**Calculated defect formation energy and maximum shift of a host atom of point defects in crystals that contain nitrogen**

The following table contains calculated values of the defect formation energy and maximum shift of a host atom for 9 point defects in crystals that contain nitrogen. The calculations were carried out in VASP with PBE.

```
crystal	crystal structure	defect	defect formation energy (eV)	max. shift of a host atom (Å)
Zr5HfN6	P-6m2	N vacancy (site 2 of 3), cell of 35 atoms	3.134	0.087
AlN	wurtzite	Al interstitial, cell of 49 atoms	9.450	0.902
Y2Sc3InN6	Cm	N interstitial, cell of 25 atoms	2.709	0.598
Nb3W2C2N3	P3m1	O interstitial, cell of 41 atoms	3.710	0.692
Sc2InN3	P-3m1	Sc vacancy (site 1 of 2), cell of 35 atoms	8.799	0.177
Hf3TiC3N	R3m	N vacancy, cell of 31 atoms	3.417	0.040
Ti4C3N	R-3m	Ti vacancy (next to 6 C), cell of 31 atoms	8.355	0.055
Cu2NF	P-4m2	N vacancy, cell of 31 atoms	-1.560	0.554
TiTaCN	R3m	N vacancy, cell of 27 atoms	1.891	0.087
```

The maximum shift of a host atom ranges from 0.040 Å for the N vacancy in Hf3TiC3N to 0.902 Å for the Al interstitial in AlN. No consistent connection is found between the defect formation energy and the maximum shift of a host atom of the crystals listed. Taken together, the 3 crystals that contain titanium give a mean maximum shift of a host atom of 0.061 Å, the remaining ones a mean of 0.502 Å.

All defects were treated as neutral. Their energies are given for atoms exchanged with the pure elements.